# Calculated band gap and net spin moment per atom of crystals that contain sodium

Listed below are the band gap and net spin moment per atom of 6 crystals that contain sodium. The numbers come from calculations with r2SCAN as the method and VASP 6.6.1 as the code. Structural relaxation was not part of these runs. It had been done before, with PBE. The mean atomic mass is given for reference and is obtained from the formula alone.

<table>
<tr><th>crystal</th><th>band gap (eV)</th><th>mean atomic mass (u)</th><th>net moment per atom (μB)</th></tr>
<tr><td>NaRuO2 (R-3m)</td><td>0.000</td><td>39.0</td><td>0.250</td></tr>
<tr><td>Na2CuO2 (Immm)</td><td>0.638</td><td>28.3</td><td>0.200</td></tr>
<tr><td>NaCrO2 (C2/m)</td><td>2.545</td><td>26.7</td><td>0.000</td></tr>
<tr><td>KNaNiF4 (I4mm)</td><td>3.299</td><td>28.1</td><td>0.000</td></tr>
<tr><td>NaMn7O7F (P3m1)</td><td>0.000</td><td>33.7</td><td>2.188</td></tr>
<tr><td>NaLiCuW2O8 (P1)</td><td>1.260</td><td>45.3</td><td>0.077</td></tr>
</table>

In most pairs of crystals, the one with the larger band gap has the smaller net spin moment per atom.